Formation energies of crystals that contain tantalum

r2SCAN calculations in GPAW supply the formation energies for the 7 crystals that contain tantalum of this table. The mean atomic mass is not a calculated result but follows from the formula.

| crystal | structure | formation energy (eV/atom) | mean atomic mass (u) |
|---|---|---|---|
| Ti3TaO8 | Pmmm | -3.20 | 37.71 |
| TiTaNb2O8 | Pm | -2.93 | 45.22 |
| TiTaAl3Co | Amm2 | -0.35 | 61.45 |
| ZrTa5C6 | C2/m | -0.80 | 89.00 |
| Ta5NbN6 | Pmm2 | -1.33 | 90.14 |
| TiTa2Si2 | P4/mbm | -0.73 | 93.19 |
| TaNb2W3 | C2/m | -0.07 | 153.05 |

- TaNb2W3 has the highest formation energy in the table (-0.07 eV/atom). The lowest belongs to Ti3TaO8 (-3.20 eV/atom).
- As a rule, the formation energy is higher where the mean atomic mass is higher, with some exceptions.
- Ta5NbN6 has a higher mean atomic mass than TiTaAl3Co (90.14 u against 61.45 u). Its formation energy, at -1.33 eV/atom, is nevertheless lower than the -0.35 eV/atom of TiTaAl3Co.
- Crystals that contain titanium, 4 in number, average -1.80 eV/atom in formation energy. The remaining ones average -0.73 eV/atom.